Longitudinal speed of sound, Poisson's ratio and elastic constant C12 across crystals that contain magnesium

We calculate the longitudinal speed of sound, Poisson's ratio and elastic constant C12 of 14 crystals that contain magnesium with SevenNet-0, using SevenNet, and collect the results in the table below.

```
crystal       structure  longitudinal speed of sound (km/s)  Poisson's ratio  C12 (GPa)
Mg4ScAlO7      P6_3/mmc                                8.25             0.32      108.2
Mg3ZnO4           Pm-3m                                7.75             0.27      106.4
MgZrNi2Sb2          R3m                                4.59             0.36       81.8
Mg2Zn3O5          I-4m2                                6.36             0.35       61.2
MgCdNF             P3m1                                4.57             0.37       60.9
LiMgAlF6          P-31c                                6.83             0.25       48.8
Mg2Ag            I4/mmm                                4.08             0.37       46.3
MgZn2CdS4          P3m1                                4.93             0.33       46.2
Mg4Se3S           P-43m                                4.96             0.33       41.1
MgZnSeS            P3m1                                4.80             0.33       40.9
MgSnAs2             R3m                                3.67             0.35       35.8
Mg3In        Cu3Au type                                3.73             0.41       31.7
Mg2ZnCd2Te5         R3m                                3.31             0.36       28.6
K2MgH4           I4/mmm                                5.85             0.23       16.7
```

A higher Poisson's ratio largely goes together with a lower longitudinal speed of sound, though not for every pair of crystals. Compared with K2MgH4, Mg4ScAlO7 has a higher Poisson's ratio (0.32 against 0.23) but a higher longitudinal speed of sound (8.25 km/s against 5.85 km/s), contrary to the trend.